Calculated density of states near the Fermi level and maximum atomic spin moment of crystals that contain arsenic

Each row gives the density of states near the Fermi level and maximum atomic spin moment of one of 8 crystals that contain arsenic, as calculated with PBEsol in VASP 6.6.1. Relaxation of the structures was done first, with PBE.

| crystal | DOS within 0.2 eV of the Fermi level (states/eV per atom) | max. spin moment of an atom (μB) |
|---|---|---|
| MnCoAs2 (Pmn2_1) | 0.9 | 1.5 |
| FeReAs (P-62m) | 0.7 | 0.3 |
| KMn2As2 (I4/mmm) | 0.7 | 2.0 |
| NaFe2As2 (I4/mmm) | 0.8 | 1.4 |
| Mn2SbAs (P-6m2) | 0.6 | 3.0 |
| Mn3Ni3AsP2 (P-6) | 0.7 | 2.5 |
| CeAsS (P4/nmm) | 1.8 | 0.6 |
| MnNiAs (half-Heusler) | 0.3 | 3.6 |

Of all entries, CeAsS has the highest density of states near the Fermi level, at 1.8 states/eV per atom, and MnNiAs the lowest, at 0.3 states/eV per atom. Where the maximum atomic spin moment is larger, the density of states near the Fermi level is mostly lower. MnCoAs2 goes against this: its maximum atomic spin moment is larger than that of FeReAs (1.5 μB against 0.3 μB), yet its density of states near the Fermi level is higher (0.9 states/eV per atom against 0.7 states/eV per atom). Averaged over the 5 crystals that contain manganese, the density of states near the Fermi level is 0.6 states/eV per atom. For the remaining crystals it is 1.1 states/eV per atom.